The formation energy, density, volume per atom and minimum optical phonon frequency of crystals that contain silver

I ran PET-MAD-S 1.6 calculations in UPET for 9 crystals that contain silver, and the table collects the resulting formation energy, density, volume per atom and minimum optical phonon frequency.

| crystal | formation energy (eV/atom) | density (g/cm³) | volume per atom (Å³) | min. optical phonon at Γ (cm⁻¹) |
|---|---|---|---|---|
| Li5AgCl6 (P-3m1) | -1.84 | 2.8 | 17.6 | 44 |
| AlCd2AgSe4 (I-42m) | -0.76 | 5.3 | 26.6 | 35 |
| MgAgAuSn (F-43m) | -0.16 | 9.7 | 19.2 | 47 |
| AlAgPt2F12 (P-1) | -2.06 | 6.0 | 12.9 | 61 |
| ScInAg2F6 (Fm-3m) | -2.36 | 5.1 | 16.0 | -112 |
| AgAuB4C4 (P2/m) | 0.24 | 5.7 | 11.5 | 27 |
| Cu2AgRh (Heusler) | 0.10 | 10.4 | 13.5 | 157 |
| BaGaAgF6 (P312) | -2.97 | 4.7 | 17.0 | -34 |
| AlAgSeS (I2_12_12_1) | -0.83 | 4.5 | 22.8 | 13 |

Of all the crystals in the table, Cu2AgRh has the highest minimum optical phonon frequency, 157 cm⁻¹. The lowest minimum optical phonon frequency, -112 cm⁻¹, belongs to ScInAg2F6. I see a general tendency for the density to be higher when the minimum optical phonon frequency is higher. It is a tendency, not a law. Li5AgCl6 and ScInAg2F6 break the pattern. With 44 cm⁻¹, Li5AgCl6 has the higher minimum optical phonon frequency (against -112 cm⁻¹ for ScInAg2F6), while its density of 2.8 g/cm³ is lower than the 5.1 g/cm³ of ScInAg2F6. If I separate the 3 crystals that contain fluorine from the others, their mean minimum optical phonon frequency comes to -28 cm⁻¹, compared with 54 cm⁻¹.

In the phonon table, a negative frequency marks an imaginary one, and it tells me that the structure is not stable in this form. A calculation of this kind cannot settle whether every crystal here can be made, and a few of them exist only on paper.